# Transverse speed of sound, volume per atom and bulk modulus of crystals of space group Pm that contain germanium

This table brings together 11 crystals of space group Pm that contain germanium and reports their transverse speed of sound, volume per atom and bulk modulus, which we compute with SevenNet-0 in SevenNet 0.13.0.

<table>
<tr><th>crystal</th><th>transverse speed of sound (km/s)</th><th>volume per atom (Å³)</th><th>bulk modulus (GPa)</th></tr>
<tr><td>Co3Ni5Si3Ge5</td><td>2.248</td><td>12.86</td><td>149.92</td></tr>
<tr><td>Co2Ni3Pd3Ge8</td><td>1.762</td><td>14.56</td><td>130.50</td></tr>
<tr><td>GeSn2N4</td><td>2.588</td><td>15.72</td><td>93.97</td></tr>
<tr><td>Ni3PtSi2Ge2</td><td>1.922</td><td>13.71</td><td>146.00</td></tr>
<tr><td>Ni2Pd2SiGe3</td><td>1.810</td><td>14.71</td><td>145.38</td></tr>
<tr><td>Hf2GeN4</td><td>2.363</td><td>14.92</td><td>125.77</td></tr>
<tr><td>Co2Ni2Si3Ge</td><td>2.583</td><td>12.32</td><td>172.41</td></tr>
<tr><td>Ni3Si2Ge</td><td>2.183</td><td>12.27</td><td>176.82</td></tr>
<tr><td>Ni3IrSi3Ge</td><td>2.090</td><td>13.15</td><td>165.70</td></tr>
<tr><td>Ni6Pt2Si7Ge</td><td>2.157</td><td>13.17</td><td>151.68</td></tr>
<tr><td>Co3IrSi3Ge</td><td>2.680</td><td>12.75</td><td>189.82</td></tr>
</table>

Of all entries, GeSn2N4 shows the largest volume per atom (15.72 Å³), while Ni3Si2Ge shows the smallest (12.27 Å³). Crystals with a higher bulk modulus tend to have a smaller volume per atom. One exception involves Ni2Pd2SiGe3 and Co2Ni3Pd3Ge8. Although Ni2Pd2SiGe3 has the higher bulk modulus, with 145.38 GPa against 130.50 GPa, its volume per atom of 14.71 Å³ is larger than that of Co2Ni3Pd3Ge8, 14.56 Å³.